**Table of surface energy, electron affinity and mean nearest-neighbour distance for films with (110) faces**

For 7 films with (110) faces, the table reports the surface energy, electron affinity and mean nearest-neighbour distance as calculated with r2SCAN in GPAW.

```json
[
  {"crystal": "SrMgSe2(110)", "crystal structure": "P4/mmm", "film": "5.9 Å", "surface energy (J/m²)": 0.3, "electron affinity (eV)": 2.889, "mean nearest-neighbour distance (Å)": 2.771},
  {"crystal": "GaAs(110)", "crystal structure": "zinc blende", "film": "14.3 Å", "surface energy (J/m²)": 0.7, "electron affinity (eV)": 4.092, "mean nearest-neighbour distance (Å)": 2.445},
  {"crystal": "TaP(110)", "crystal structure": "I4_1md", "film": "8.3 Å", "surface energy (J/m²)": 2.4, "electron affinity (eV)": 3.987, "mean nearest-neighbour distance (Å)": 2.473},
  {"crystal": "AlAs(110)", "crystal structure": "zinc blende", "film": "14.1 Å", "surface energy (J/m²)": 0.9, "electron affinity (eV)": 4.386, "mean nearest-neighbour distance (Å)": 2.442},
  {"crystal": "BSb(110)", "crystal structure": "zinc blende", "film": "7.4 Å", "surface energy (J/m²)": 1.3, "electron affinity (eV)": 4.557, "mean nearest-neighbour distance (Å)": 2.225},
  {"crystal": "LiI(110)", "crystal structure": "rock salt", "film": "4.3 Å", "surface energy (J/m²)": 0.1, "electron affinity (eV)": 1.803, "mean nearest-neighbour distance (Å)": 2.710},
  {"crystal": "InAs(110)", "crystal structure": "zinc blende", "film": "10.8 Å", "surface energy (J/m²)": 0.6, "electron affinity (eV)": 4.132, "mean nearest-neighbour distance (Å)": 2.627}
]
```

The electron affinity ranges from 1.803 eV for LiI(110) to 4.557 eV for BSb(110). The table shows a tendency for the mean nearest-neighbour distance to be smaller when the electron affinity is larger.

One exception involves SrMgSe2(110) and LiI(110). The electron affinity of SrMgSe2(110) (2.889 eV) exceeds that of LiI(110) (1.803 eV), while its mean nearest-neighbour distance (2.771 Å) is larger than that of LiI(110) (2.710 Å). A mean electron affinity of 4.203 eV holds for the 3 crystals that contain arsenic, against 3.309 eV for the rest.